Crystals of two elements and their densities of states near the Fermi level

Below you'll find 10 crystals of two elements with their densities of states near the Fermi level. These are calculated values. The method was LDA, run in Quantum ESPRESSO 7.5. The geometries come from an earlier relaxation with PBEsol. That is not the method behind the values here. Unlike the other columns, the mean atomic mass is fixed by the formula.

```
crystal              DOS within 0.2 eV of the Fermi level (states/eV per atom)  mean atomic mass (u)
LaIn3 (Cu3Au type)                                                        0.52                120.84
Al4Co (I4/mmm)                                                            0.44                 33.37
HfCo2 (cubic Laves)                                                       1.33                 98.79
BeAu (P2_13)                                                              0.26                102.99
NbSi2 (P6_222)                                                            0.39                 49.69
Sn6O (P-31m)                                                              0.54                104.04
CaSi (Cmcm)                                                               0.48                 34.08
AuPd3 (Cu3Au type)                                                        1.30                129.06
OsO2 (rutile)                                                             0.48                 74.08
CsC8 (P6/mmm)                                                             0.22                 25.44
```

The highest density of states near the Fermi level belongs to HfCo2, with 1.33 states/eV per atom. The lowest belongs to CsC8, with 0.22 states/eV per atom. Crystals with a higher mean atomic mass mostly have a higher density of states near the Fermi level as well. It is a tendency, not a strict rule. BeAu is one case that doesn't fit. Its mean atomic mass of 102.99 u is higher than the 34.08 u of CaSi. Its density of states near the Fermi level of 0.26 states/eV per atom is lower than the 0.48 states/eV per atom of CaSi. Another exception is LaIn3 compared with HfCo2. LaIn3 has the higher mean atomic mass, at 120.84 u against 98.79 u. Its density of states near the Fermi level is nonetheless lower, at 0.52 states/eV per atom against 1.33 states/eV per atom for HfCo2.